### Band gap and electron affinity of films with (11-20) faces

The table lists the band gap and electron affinity of 19 films with (11-20) faces, calculated with HSE06 in VASP 6.6.1. Structural relaxation preceded these calculations and was performed with PBE.

| crystal | crystal structure | film | band gap (eV) | electron affinity (eV) |
|---|---|---|---|---|
| MgZrN2(11-20) | R-3m | 6.4 Å | 2.63 | 1.97 |
| Na3ICl2(11-20) | P-3m1 | 8.5 Å | 4.37 | 1.99 |
| MgAl2N2(11-20) | R-3m | 6.1 Å | 1.53 | 2.78 |
| Mg2SeS(11-20) | P3m1 | 6.2 Å | 3.78 | 2.89 |
| TiSiC2(11-20) | P6_3mc | 8.0 Å | 1.65 | 3.08 |
| MgPbTeSe(11-20) | R3m | 4.3 Å | 2.59 | 3.12 |
| MgZnO2(11-20) | R-3m | 6.1 Å | 2.51 | 3.40 |
| SiGeSn2(11-20) | R3m | 8.7 Å, H-capped | 1.51 | 3.45 |
| Al5As4P(11-20) | R3m | 4.0 Å | 2.71 | 3.48 |
| ZnSe(11-20) | wurtzite | 10.1 Å | 2.97 | 3.48 |
| ScCuS2(11-20) | P3m1 | 5.6 Å | 2.04 | 3.60 |
| Al4TeC2S(11-20) | – | 7 Å, S at the surface | 1.82 | 3.78 |
| GeSn2Te2Se(11-20) | P3m1 | 8.7 Å | 1.11 | 3.91 |
| GeTe(11-20) | R3m | 8.4 Å | 1.15 | 3.92 |
| ZnHgTeSe(11-20) | R3m | 8.8 Å | 1.76 | 4.02 |
| InCuO2(11-20) | R-3m | 10.1 Å | 1.40 | 4.05 |
| GeSnTeSe(11-20) | R3m | 6.3 Å | 0.91 | 4.08 |
| InCuTe2(11-20) | P3m1 | 8.8 Å | 0.94 | 4.15 |
| NaCr2HgSe4(11-20) | – | 8 Å, Hg at the surface | 0.76 | 5.09 |

The band gap ranges from 0.76 eV for NaCr2HgSe4(11-20) to 4.37 eV for Na3ICl2(11-20). The table shows a tendency for the band gap and the electron affinity to vary in opposite directions.

Al5As4P(11-20) departs from this tendency: its band gap is larger than that of MgAl2N2(11-20) (2.71 eV against 1.53 eV), yet its electron affinity is larger (3.48 eV against 2.78 eV). The tendency is also not followed by ZnSe(11-20) relative to TiSiC2(11-20): with a larger band gap (2.97 eV as opposed to 1.65 eV), ZnSe(11-20) has a larger electron affinity (3.48 eV as opposed to 3.08 eV).